## Mean nearest-neighbour distance and minimum direct gap of crystals of two elements

Below you find the mean nearest-neighbour distance and minimum direct gap of 18 crystals of two elements. None of these values were measured. They were calculated with WC in ABINIT.

```
crystal,mean nearest-neighbour distance (Å),minimum direct gap (eV)
B6As (R-3m),1.78,2.7
LiI (wurtzite),2.75,4.3
Li2Te (antifluorite),2.80,3.1
SiO2 (P3_221),1.61,6.1
PbS (rock salt),2.95,0.2
LiBr (wurtzite),2.52,4.8
SnO2 (Fd-3m),1.92,1.5
NaO (P4_2/mnm),1.90,2.3
RbBr (rock salt),3.44,4.3
SrF2 (fluorite),2.49,7.2
K2Te (antifluorite),3.52,2.2
BeSe (NiAs type),2.44,2.4
PbF2 (fluorite),2.55,4.5
ZrO2 (I4_1/amd),2.07,4.1
LiO (P4_2/mnm),1.71,3.6
SnO2 (P3_221),1.95,1.8
CaF2 (fluorite),2.35,7.6
InCl (rock salt),3.13,1.0
```

Which crystal has the largest minimum direct gap? The answer is CaF2, with 7.6 eV. The smallest minimum direct gap is found for PbS, with 0.2 eV. Sorting the crystals by mean nearest-neighbour distance does not sort them by minimum direct gap. No clear link between the two appears here. Now split the table into two groups. 3 crystals contain fluorine. Their mean minimum direct gap is 6.4 eV. The remaining crystals have a mean minimum direct gap of 3.0 eV.